Below are 15 point defects in crystals that contain nitrogen with their outward shift of the neighbours, defect formation energy and maximum shift of a host atom. All values were calculated with r2SCAN using VASP 6.6.1.

| crystal | crystal structure | defect | mean outward shift of neighbours (Å) | defect formation energy (eV) | max. shift of a host atom (Å) |
|---|---|---|---|---|---|
| TaNb3N4 | Pmm2 | Nb-on-Ta antisite, cell of 32 atoms | 0.0 | -0.19 | 0.02 |
| Hf2Ti2CN3 | R3m | Hf-on-Ti antisite (next to 6 N), cell of 32 atoms | 0.0 | -0.16 | 0.04 |
| Hf2TaNbN4 | P3m1 | Ta-on-Nb antisite, cell of 32 atoms | 0.0 | 0.16 | 0.02 |
| TiMoN2 | P3m1 | Mo vacancy (site 2 of 2), cell of 31 atoms | 0.0 | 0.92 | 0.15 |
| Nb3MoN4 | P-6m2 | N vacancy (next to 3 Mo and 3 Nb), cell of 31 atoms | 0.0 | 1.34 | 0.09 |
| VMoN2 | P-3m1 | Mo-on-V antisite, cell of 36 atoms | 0.1 | 1.72 | 0.06 |
| Si5GeN8 | Pm | Ge-on-Si antisite (site 4 of 5), cell of 28 atoms | 0.1 | 2.67 | 0.09 |
| ZrHf2CN2 | P-3m1 | Zr vacancy, cell of 23 atoms | 0.1 | 2.77 | 0.10 |
| TiNb7N8 | Pmm2 | N vacancy (site 3 of 4), cell of 31 atoms | 0.0 | 3.13 | 0.04 |
| ZrTi2N3 | I4/mmm | N vacancy (next to 5 Ti and 1 Zr), cell of 29 atoms | 0.1 | 3.33 | 0.11 |
| TaNb7N8 | Fmm2 | Nb vacancy (site 1 of 4), cell of 31 atoms | 0.1 | 3.86 | 0.14 |
| Sc3AlN4 | C2/m | N vacancy (next to 1 Al and 5 Sc), cell of 31 atoms | 0.1 | 4.10 | 0.12 |
| Ti8N5 | P-4m2 | Ti vacancy (site 3 of 4), cell of 25 atoms | 0.1 | 4.17 | 0.09 |
| Hf3TiC2N2 | R3m | Hf vacancy (site 3 of 3), cell of 31 atoms | 0.1 | 5.15 | 0.11 |
| GaBN2 | P3m1 | B vacancy, cell of 35 atoms | 0.0 | 6.12 | 0.41 |

The defect formation energy and the maximum shift of a host atom mostly move together, so a higher defect formation energy usually means a larger maximum shift of a host atom. Compare the Ti vacancy in Ti8N5 with the Mo vacancy in TiMoN2. Although the defect formation energy of the Ti vacancy in Ti8N5 is higher (4.17 eV against 0.92 eV), its maximum shift of a host atom is smaller, at 0.09 Å against 0.15 Å.